Project table of crystals that contain chromium with degree of spin polarisation near the Fermi level, density of states near the Fermi level and net spin moment per atom

We ran MS2 calculations in VASP on 6 crystals that contain chromium and collected their degree of spin polarisation near the Fermi level, density of states near the Fermi level and net spin moment per atom in the table below. No calculation is needed for the mean atomic mass: it follows from the chemical formula.

| crystal | structure | degree of spin polarisation (%) | DOS within 0.2 eV of the Fermi level (states/eV per atom) | net moment per atom (μB) | mean atomic mass (u) |
|---|---|---|---|---|---|
| BaCrO3 | cubic perovskite | 100.0 | 0.703 | 0.4 | 47 |
| NbCrN2 | P-6m2 | 80.0 | 0.480 | 0.2 | 43 |
| Cr3Se4 | C2/m | 71.0 | 0.262 | 1.4 | 67 |
| CrN | rock salt | 67.9 | 0.308 | 1.5 | 33 |
| CrIr3 | Cu3Au type | 39.3 | 0.656 | 0.3 | 157 |
| ZrCrN2 | P4/mmm | 1.2 | 0.326 | 0.7 | 43 |

Of all the entries, BaCrO3 has the highest density of states near the Fermi level, at 0.703 states/eV per atom, and Cr3Se4 has the lowest, at 0.262 states/eV per atom. The net spin moment per atom and the density of states near the Fermi level mostly move in opposite directions here, with a few crystals out of step. An exception to watch for is BaCrO3. Its net spin moment per atom of 0.4 μB is above the 0.2 μB of NbCrN2, and still its density of states near the Fermi level (0.703 states/eV per atom) is higher than that of NbCrN2 (0.480 states/eV per atom). The 3 crystals that contain nitrogen have a mean density of states near the Fermi level of 0.371 states/eV per atom. The others average 0.540 states/eV per atom.